## Computed isotopically pure lattice thermal conductivity at 300 K, volume per atom and density for crystals of three elements

Here are the isotopically pure lattice thermal conductivity at 300 K, volume per atom and density I calculated for 6 crystals of three elements, using PET-OMat-S as implemented in UPET 0.3.1. The mean atomic mass follows from the formula of each crystal and is not one of the calculated results.

```json
[
  {"crystal": "Al3As2P", "structure": "I-4m2", "mean atomic mass (u)": 43.63, "lattice thermal conductivity at 300 K, single isotopes (W/(m K))": 45.30, "volume per atom (Å³)": 22.61, "density (g/cm³)": 3.204},
  {"crystal": "Al2Ga3N5", "structure": "R3m", "mean atomic mass (u)": 33.32, "lattice thermal conductivity at 300 K, single isotopes (W/(m K))": 118.00, "volume per atom (Å³)": 11.31, "density (g/cm³)": 4.892},
  {"crystal": "ZrHf3S8", "structure": "P2/m", "mean atomic mass (u)": 73.60, "lattice thermal conductivity at 300 K, single isotopes (W/(m K))": 2.56, "volume per atom (Å³)": 22.40, "density (g/cm³)": 5.455},
  {"crystal": "MgZn2O3", "structure": "I4/mmm", "mean atomic mass (u)": 33.84, "lattice thermal conductivity at 300 K, single isotopes (W/(m K))": 8.54, "volume per atom (Å³)": 10.04, "density (g/cm³)": 5.599},
  {"crystal": "YNiBi", "structure": "half-Heusler", "mean atomic mass (u)": 118.86, "lattice thermal conductivity at 300 K, single isotopes (W/(m K))": 6.88, "volume per atom (Å³)": 22.75, "density (g/cm³)": 8.675},
  {"crystal": "HfPdGe", "structure": "half-Heusler", "mean atomic mass (u)": 119.18, "lattice thermal conductivity at 300 K, single isotopes (W/(m K))": 14.66, "volume per atom (Å³)": 19.28, "density (g/cm³)": 10.266}
]
```

The density and the mean atomic mass broadly go together here, so that a higher density usually comes with a higher mean atomic mass. Al2Ga3N5 and Al3As2P go against the trend. With a density of 4.892 g/cm³, Al2Ga3N5 lies above Al3As2P at 3.204 g/cm³, while its mean atomic mass is lower, at 33.32 u against 43.63 u. Al3As2P is the less dense of the two even though its atoms are heavier, because they take up more room, 22.61 Å³ per atom against 11.31 Å³ for Al2Ga3N5. Since density is the mean atomic mass divided by the volume per atom, this accounts for it entirely. The highest density belongs to HfPdGe and the lowest density belongs to Al3As2P, with values of 10.266 g/cm³ and 3.204 g/cm³.